For 7 crystals that contain potassium, the shear modulus, mean nearest-neighbour distance and Poisson's ratio were calculated with SevenNet-0+D3(BJ), using SevenNet, and are listed in the table.

```
crystal     structure  shear modulus (GPa)  mean nearest-neighbour distance (Å)  Poisson's ratio
KLaTi2O6         Amm2                 69.2                                 2.08             0.30
KTaO3            Cmmm                 62.2                                 2.15             0.30
KNa4AgSb2        R-3m                  5.2                                 3.00             0.39
K2BaMgP2O8      P-3m1                 44.9                                 1.84             0.27
KLiTa2O6         Pmm2                 82.0                                 2.03             0.29
KLaSn2O6       P4/mmm                 75.3                                 2.19             0.28
KTaO2        P6_3/mmc                 55.8                                 2.28             0.33
```

The highest Poisson's ratio in the table belongs to KNa4AgSb2, at 0.39, and the lowest to K2BaMgP2O8, at 0.27. Crystals with a higher Poisson's ratio tend to have a larger mean nearest-neighbour distance as well. The trend does not hold for KLaTi2O6 and KLaSn2O6. Although KLaTi2O6 has a higher Poisson's ratio (0.30 versus 0.28), its mean nearest-neighbour distance is smaller, at 2.08 Å compared with 2.19 Å.